## Crystals that contain gallium: shear modulus, density and bulk modulus

This file covers 10 crystals that contain gallium. Their shear modulus, density and bulk modulus are results of calculations with optB86b-vdW in VASP 6.6.1, not measured values.

| crystal | structure | shear modulus (GPa) | density (g/cm³) | bulk modulus (GPa) |
|---|---|---|---|---|
| LiGa | Fd-3m | 28 | 4.249 | 44 |
| GaAgTe2 | P-4m2 | 14 | 5.838 | 45 |
| GaSb | zinc blende | 29 | 5.435 | 48 |
| GaAgSe2 | P-4m2 | 16 | 5.570 | 56 |
| GaAs | zinc blende | 41 | 5.172 | 65 |
| Ga2Au | antifluorite | 16 | 9.629 | 76 |
| ScGa3 | Cu3Au type | 39 | 6.200 | 77 |
| Ga2Pt | antifluorite | 20 | 10.475 | 118 |
| GaN | zinc blende | 104 | 6.020 | 181 |
| Ru3GaC | Pm-3m | 127 | 9.955 | 263 |

The bulk modulus and the density broadly increase together: where the bulk modulus is higher, the density is usually higher. One case that departs from this is GaAs, whose bulk modulus of 65 GPa exceeds the 45 GPa of GaAgTe2, while its density of 5.172 g/cm³ is lower than the 5.838 g/cm³ of GaAgTe2. The density ranges from 4.249 g/cm³ for LiGa to 10.475 g/cm³ for Ga2Pt.